This table holds calculated net spin moments per atom for 6 crystals of three elements. The method is PBEsol, and the program is SIESTA 5.4.2. The column with the mean atomic mass needs no calculation. The formula fixes it.

```
crystal   structure  net moment per atom (μB)  mean atomic mass (u)
Mn3CrTe4      P-3m1                     1.867                 90.90
HfVSe4       P2_1/c                     0.174                 90.89
KTiS2          R-3m                     0.000                 37.77
KMnP         P4/nmm                     0.000                 41.67
LaMn2Si2     I4/mmm                     0.693                 60.99
MnGaCo2     Heusler                     1.026                 60.63
```

The mean atomic mass of Mn3CrTe4 is 90.90 u, that of HfVSe4 90.89 u, close to each other. Yet the net spin moment per atom is 1.867 μB for Mn3CrTe4 and 0.174 μB for HfVSe4. Crystals with a higher mean atomic mass mostly have a larger net spin moment per atom too. HfVSe4 and MnGaCo2 go against this. HfVSe4 has the higher mean atomic mass, 90.89 u to 60.63 u, while its net spin moment per atom of 0.174 μB is smaller than the 1.026 μB of MnGaCo2.